**Minimum direct gap and mean nearest-neighbour distance for a set of films that contain chlorine**

We report calculated minimum direct gap and mean nearest-neighbour distance for 14 films that contain chlorine. Calculations used r2SCAN in the unnamed code.

```
crystal,crystal structure,film,minimum direct gap (eV),mean nearest-neighbour distance (Å)
Li2ClF(110),P4/mmm,7.1 Å,7.0,2.1273
KAlClF3(100),–,"7 Å, Cl at the surface",6.0,1.9359
KClO3(010),P2_1/m,11.2 Å,5.7,1.7348
ThCl4(110),I4_1/amd,11.9 Å,4.1,2.6935
SrPbCl4(11-20),–,"8 Å, Pb at the surface",4.1,2.9506
Sr3Ge2PbCl12(11-20),–,"8 Å, Ge at the surface",3.6,2.8276
NaLi2Sc3N3Cl3(010),Cm,15.0 Å,3.3,2.1969
Cs2TeCl6(111),Fm-3m,6.0 Å,3.3,2.7911
K3Ag2Cl5(110),–,"11 Å, Ag at the surface",2.9,2.8462
InCl(001),Cmcm,6.8 Å,2.4,2.7780
AgCl(110),rock salt,3.9 Å,2.3,2.5834
Li5NCl2(11-20),R-3m,3.6 Å,1.5,2.0478
Cd2PCl(11-20),R3m,8.6 Å,1.3,2.4998
Zn6As3BrCl2(10-10),P31m,18.5 Å,0.7,2.3670
```

SrPbCl4(11-20) has the largest mean nearest-neighbour distance in the table (2.9506 Å), and KClO3(010) has the smallest mean nearest-neighbour distance (1.7348 Å). No clear relation between minimum direct gap and mean nearest-neighbour distance is apparent in this set.